## Bulk modulus and elastic constant C13 of selected crystals of space group P3m1

Here are bulk modulus and elastic constant C13 of 11 crystals of space group P3m1. Every number comes from a PET-MAD-S 1.6 calculation in UPET.

\begin{tabular}{lrr}
\hline
crystal & bulk modulus (GPa) & C13 (GPa) \\
\hline
InAuSe2 & 43.80 & 15 \\
V2WCN2 & 302.88 & 112 \\
ScAuSe2 & 29.38 & 10 \\
Ta3WC2 & 265.98 & 178 \\
Al2InAsP4 & 70.19 & 39 \\
Na3Li3Sb2 & 21.08 & 2 \\
ScGaAsN & 93.26 & 51 \\
CaCd2SbP & 50.49 & 29 \\
Ga2InSb3 & 44.96 & 24 \\
Ta2Nb2CN3 & 265.55 & 145 \\
Cd3HgTe2S2 & 46.14 & 33 \\
\hline
\end{tabular}

Elastic constant C13 tends to follow bulk modulus: the entries with a higher bulk modulus mostly show a higher elastic constant C13. V2WCN2 goes against this: its bulk modulus is higher than that of Ta3WC2 (302.88 GPa against 265.98 GPa), yet its elastic constant C13 is lower (112 GPa against 178 GPa).